The table below lists the shear modulus, mean nearest-neighbour distance and Debye temperature of 10 crystals that contain tantalum, as calculated with PET-OMat-S in UPET.

| crystal | shear modulus (GPa) | mean nearest-neighbour distance (Å) | elastic Debye temperature (K) |
|---|---|---|---|
| NaLiTaO2 (P3m1) | 33.5 | 2.122 | 328.07 |
| TiTaO4 (Pnc2) | 75.8 | 1.977 | 484.27 |
| Ta2W3 (C2/m) | 85.3 | 2.776 | 284.21 |
| TaW3Si7Ge (Cm) | 148.2 | 2.634 | 528.59 |
| TaCo4W (F-43m) | 118.6 | 2.488 | 425.87 |
| TaNb (CsCl type) | 18.2 | 2.874 | 155.70 |
| TaFeO4 (I-4m2) | 48.9 | 1.997 | 393.36 |
| TaIrO4 (Pmmm) | 80.4 | 2.009 | 410.31 |
| TaCo4Ni2Mo (Amm2) | 109.8 | 2.494 | 459.61 |
| TaNbCrMoC2 (P3m1) | 103.2 | 2.103 | 464.57 |

In general, the Debye temperature is higher where the shear modulus is higher. Compare TaCo4W and TiTaO4: the shear modulus is higher for TaCo4W (118.6 GPa against 75.8 GPa), whereas the Debye temperature of TaCo4W is lower (425.87 K against 484.27 K). This does not follow the tendency.

Averaged over the 3 crystals that contain tungsten, the shear modulus is 117.4 GPa. For the remaining crystals the mean is 67.1 GPa. Of the crystals listed, TaW3Si7Ge has the highest shear modulus, 148.2 GPa, and TaNb has the lowest shear modulus, 18.2 GPa.